The density of states near the Fermi level and Fermi velocity of 8 crystals of two elements, calculated at the PBE level with CP2K, are listed in the table. All calculations were carried out on structures previously relaxed with r2SCAN. The mean atomic mass column is determined by the formula of each crystal, not by the calculations.

```
crystal   structure  DOS within 0.2 eV of the Fermi level (states/eV per atom)  mean atomic mass (u)  mean Fermi velocity (×10⁵ m/s)
V2H            C222                                                       0.67                    34                            3.38
TaAs       wurtzite                                                       1.17                   128                            3.67
InPt3    Cu3Au type                                                       0.76                   175                            3.81
AgPt3    Cu3Au type                                                       0.94                   173                            4.16
HgS       NiAs type                                                       0.22                   116                            4.17
PtBi2     CdI2 type                                                       0.59                   204                            8.41
NbN       rock salt                                                       0.44                    53                            8.84
Ag3Sb          Pmm2                                                       0.30                   111                            9.25
```

As a general tendency, crystals whose Fermi velocity is higher have a lower density of states near the Fermi level. An exception is provided by AgPt3 and V2H: AgPt3 has the higher Fermi velocity (4.16 ×10⁵ m/s against 3.38 ×10⁵ m/s), yet its density of states near the Fermi level is higher (0.94 states/eV per atom against 0.67 states/eV per atom). NbN and HgS do not follow the tendency either. With 8.84 ×10⁵ m/s against 4.17 ×10⁵ m/s, the Fermi velocity of NbN is higher, but its density of states near the Fermi level is higher (0.44 states/eV per atom against 0.22 states/eV per atom). The highest density of states near the Fermi level is found for TaAs (1.17 states/eV per atom), the lowest for HgS (0.22 states/eV per atom).